## Calculated mean nearest-neighbour distance and lattice parameter c for crystals of the WC type

The 6 crystals of the WC type in the table come with their mean nearest-neighbour distance and lattice parameter c. These are PBE+D3(BJ) results from CP2K 2026.2. The mean atomic mass follows directly from each formula.

| crystal | mean atomic mass (u) | mean nearest-neighbour distance (Å) | c (Å) |
|---|---|---|---|
| LiMg | 16 | 3.05 | 4.9591 |
| SnP | 75 | 2.81 | 3.5773 |
| InP | 73 | 2.78 | 3.4531 |
| InN | 64 | 2.38 | 2.9401 |
| BP | 21 | 2.16 | 2.6181 |
| AlN | 20 | 2.07 | 2.5632 |

The lattice parameter c ranges from 2.5632 Å for AlN to 4.9591 Å for LiMg. Sorted by lattice parameter c, the crystals come out in exactly the same order as sorted by mean nearest-neighbour distance.